### Change in volume per atom and distance to the site's neighbours of point defects in crystals that contain germanium

For 7 point defects in crystals that contain germanium, I computed the change in volume per atom and distance to the site's neighbours with VASP 6.6.1 at the PW91 level, and the results are collected in the following table.

| crystal | crystal structure | defect | change in volume (%) | mean distance to neighbours (Å) |
|---|---|---|---|---|
| SiGe | R3m | 6.25% P, +0.5% biaxial strain in the (0001) plane | 0.000 | 2.38 |
| Si4Ge7Sn | Cm | 25% P | 0.223 | 2.44 |
| Si7Ge | P-43m | As-doped, cell of 32 atoms | -0.305 | 2.45 |
| Ge | P6_3/mmc | Al-doped, cell of 36 atoms | -0.679 | 2.49 |
| Ge7Sn | P3m1 | As-doped, cell of 32 atoms | -0.791 | 2.57 |
| Cu3Ge | P-6m2 | 16.7% Fe | -0.105 | 2.65 |
| SiGe5Sn2 | P3m1 | Sb-doped, cell of 32 atoms | 0.463 | 2.68 |

The change in volume per atom is largest for Sb-doped SiGe5Sn2 and smallest for As-doped Ge7Sn, with values of 0.463 % and -0.791 %. I find no clear connection between the distance to the site's neighbours and the change in volume per atom of these crystals. The distance to the site's neighbours does not separate Si4Ge7Sn with 25% P and As-doped Si7Ge (2.44 Å against 2.45 Å), but the change in volume per atom does, at 0.223 % and -0.305 %.